### Sheets that contain sulfur: calculated electron affinity, band gap and ionisation energy

For 9 sheets that contain sulfur, the electron affinity, band gap and ionisation energy were determined by calculation. The method was r2SCAN and the code was GPAW. The calculations employ structures relaxed in advance with PBE+D3(BJ).

| crystal | form | electron affinity (eV) | band gap (eV) | ionisation energy (eV) |
|---|---|---|---|---|
| GaS | 4 layers | 3.94 | 2.0 | 5.96 |
| NbS2Cl2 | single layer | 4.00 | 1.9 | 5.88 |
| MoS2 | single layer | 4.26 | 1.9 | 6.14 |
| InS | single layer | 4.41 | 2.3 | 6.70 |
| Bi2Te2S | 2 layers | 4.47 | 0.8 | 5.27 |
| PtS2 | 2 layers | 4.83 | 0.9 | 5.76 |
| SnS2 | single layer | 5.19 | 1.9 | 7.09 |
| HfTeS | parallel, S over Hf | 5.24 | 0.2 | 5.47 |
| Hf2TiS6 | 2 layers | 5.66 | 0.8 | 6.43 |

- On the whole, the data show an inverse tendency, with a smaller electron affinity mostly found alongside a larger band gap.
- Comparing InS with NbS2Cl2 illustrates a departure from the trend. With a band gap of 2.3 eV against 1.9 eV, InS might be expected to follow the pattern, yet its electron affinity of 4.41 eV is larger than the 4.00 eV found for NbS2Cl2.
- The largest electron affinity in the table belongs to Hf2TiS6 (5.66 eV), and the smallest to GaS (3.94 eV).